Heat capacity at 300 K and maximum zone-centre phonon frequency without LO shift in a set of crystals that contain magnesium

The heat capacity at 300 K and maximum zone-centre phonon frequency without LO shift shown below were not measured but calculated, with PBEsol in VASP, for 17 crystals that contain magnesium.

```json
[
  {"crystal": "Mg2FeH6 (Fm-3m)", "isobaric heat capacity at 300 K (J/(K·mol of atoms))": 12, "max. phonon at Γ, no LO shift (cm⁻¹)": 1928.0},
  {"crystal": "KMgH3 (cubic perovskite)", "isobaric heat capacity at 300 K (J/(K·mol of atoms))": 15, "max. phonon at Γ, no LO shift (cm⁻¹)": 1212.6},
  {"crystal": "MgSnB2O6 (R-3)", "isobaric heat capacity at 300 K (J/(K·mol of atoms))": 16, "max. phonon at Γ, no LO shift (cm⁻¹)": 1228.5},
  {"crystal": "CaMgSi2O6 (R-3)", "isobaric heat capacity at 300 K (J/(K·mol of atoms))": 17, "max. phonon at Γ, no LO shift (cm⁻¹)": 790.6},
  {"crystal": "MgPdF6 (R-3)", "isobaric heat capacity at 300 K (J/(K·mol of atoms))": 20, "max. phonon at Γ, no LO shift (cm⁻¹)": 596.5},
  {"crystal": "CaMgO2 (R-3m)", "isobaric heat capacity at 300 K (J/(K·mol of atoms))": 20, "max. phonon at Γ, no LO shift (cm⁻¹)": 512.4},
  {"crystal": "MgSiAsP (I2_12_12_1)", "isobaric heat capacity at 300 K (J/(K·mol of atoms))": 22, "max. phonon at Γ, no LO shift (cm⁻¹)": 464.5},
  {"crystal": "MgSnAs2 (I-42d)", "isobaric heat capacity at 300 K (J/(K·mol of atoms))": 23, "max. phonon at Γ, no LO shift (cm⁻¹)": 284.2},
  {"crystal": "MgZn3Se4 (Cm)", "isobaric heat capacity at 300 K (J/(K·mol of atoms))": 24, "max. phonon at Γ, no LO shift (cm⁻¹)": 310.2},
  {"crystal": "BaMg2Si2 (I4/mmm)", "isobaric heat capacity at 300 K (J/(K·mol of atoms))": 24, "max. phonon at Γ, no LO shift (cm⁻¹)": 363.9},
  {"crystal": "Li2MgTl (Heusler)", "isobaric heat capacity at 300 K (J/(K·mol of atoms))": 24, "max. phonon at Γ, no LO shift (cm⁻¹)": 321.8},
  {"crystal": "MgPt (WC type)", "isobaric heat capacity at 300 K (J/(K·mol of atoms))": 24, "max. phonon at Γ, no LO shift (cm⁻¹)": 305.8},
  {"crystal": "Mg2Ge (Pnma)", "isobaric heat capacity at 300 K (J/(K·mol of atoms))": 24, "max. phonon at Γ, no LO shift (cm⁻¹)": 290.7},
  {"crystal": "MgCdAg2 (Heusler)", "isobaric heat capacity at 300 K (J/(K·mol of atoms))": 25, "max. phonon at Γ, no LO shift (cm⁻¹)": 215.9},
  {"crystal": "BaMg2 (P6_3/mmc)", "isobaric heat capacity at 300 K (J/(K·mol of atoms))": 25, "max. phonon at Γ, no LO shift (cm⁻¹)": 226.7},
  {"crystal": "Mg2Sn (P6_3/mmc)", "isobaric heat capacity at 300 K (J/(K·mol of atoms))": 25, "max. phonon at Γ, no LO shift (cm⁻¹)": 245.1},
  {"crystal": "MgInAg2 (Heusler)", "isobaric heat capacity at 300 K (J/(K·mol of atoms))": 26, "max. phonon at Γ, no LO shift (cm⁻¹)": 207.5}
]
```

Reading down the column, we find that the maximum zone-centre phonon frequency without LO shift is highest for Mg2FeH6, at 1928.0 cm⁻¹, and lowest for MgInAg2, at 207.5 cm⁻¹. In most cases, the crystal with the higher heat capacity at 300 K of a pair is also the one whose maximum zone-centre phonon frequency without LO shift is lower, so one property tends to fall as the other rises. Not every pair follows the trend, however. MgZn3Se4 has a higher heat capacity at 300 K than MgSnAs2, with 24 J/(K·mol of atoms) compared with 23 J/(K·mol of atoms), but its maximum zone-centre phonon frequency without LO shift of 310.2 cm⁻¹ is higher than the 284.2 cm⁻¹ of MgSnAs2.